The following table collects the calculated minimum direct gaps of 9 crystals that contain sulfur. The calculations were carried out in PySCF at the PBEsol0 level. Structural relaxation preceded the calculations and was carried out with r2SCAN+D3(BJ). Unlike the other columns, the mean atomic mass is obtained from the formula and not from calculation.

```
crystal           mean atomic mass (u)  minimum direct gap (eV)
BS (P-3m1)                          21                     4.92
SiS2 (Ibam)                         31                     4.83
GeS2 (Ibam)                         46                     3.74
SnS2 (Ibam)                         61                     3.67
HfS2 (CdI2 type)                    81                     3.47
SnS2 (CdI2 type)                    61                     3.38
WMoS4 (P-6m2)                       68                     2.67
WSnS4 (P-6m2)                       72                     2.32
Bi2S3 (R-3m)                       103                     1.90
```

The largest minimum direct gap in the table belongs to BS, with 4.92 eV, and the smallest to Bi2S3, with 1.90 eV. The minimum direct gap and the mean atomic mass tend to move in opposite directions across the table. Of HfS2 and WMoS4, it is HfS2 that has the larger minimum direct gap (3.47 eV, against 2.67 eV for WMoS4). Its mean atomic mass, however, is higher: 81 u against 68 u.